For this exercise we took 11 crystals of three elements and calculated their density, net spin moment per atom and volume per atom with PBEsol, using VASP. The results are in the table. Note for beginners: the mean atomic mass was obtained from the chemical formula alone, not from the calculations.

| crystal | structure | density (g/cm³) | net moment per atom (μB) | volume per atom (Å³) | mean atomic mass (u) |
|---|---|---|---|---|---|
| KCoSe2 | C2/c | 4.448 | 0.00 | 23.9 | 64.0 |
| GaFeO3 | R-3 | 5.828 | 0.00 | 9.9 | 34.7 |
| Mn2NiO3 | P-3m1 | 6.125 | 1.73 | 9.8 | 36.1 |
| Zr5VN6 | C2/m | 7.184 | 0.12 | 11.4 | 49.3 |
| TaFeO4 | P2_1/c | 7.482 | 0.81 | 11.1 | 50.1 |
| SrMnPb2 | P4/nmm | 8.216 | 0.00 | 28.1 | 139.2 |
| GdGaO3 | cubic perovskite | 8.272 | 1.40 | 11.0 | 55.0 |
| MnAlNi6 | P4/mmm | 8.327 | 0.63 | 10.8 | 54.3 |
| GdRu2Pb2 | I4/mmm | 11.482 | 1.40 | 22.4 | 154.8 |
| Hf2CrN3 | Immm | 11.842 | 0.36 | 10.5 | 75.2 |
| Fe2CoPt5 | P4/mmm | 17.244 | 1.23 | 13.8 | 143.3 |

When we sorted the crystals by volume per atom, the mean atomic mass mostly rose along with it: where the volume per atom was larger, the mean atomic mass was usually higher too. Not all crystals followed this. Compared with Hf2CrN3, Zr5VN6 had a larger volume per atom, 11.4 Å³ against 10.5 Å³, and still a lower mean atomic mass, 49.3 u against 75.2 u. The tendency did not hold for KCoSe2 and Fe2CoPt5 either. Although KCoSe2 had a larger volume per atom (23.9 Å³, compared with 13.8 Å³ for Fe2CoPt5), its mean atomic mass (64.0 u) was lower than that of Fe2CoPt5 (143.3 u). Looking down the volume per atom column, we found the largest value for SrMnPb2 (28.1 Å³) and the smallest for Mn2NiO3 (9.8 Å³).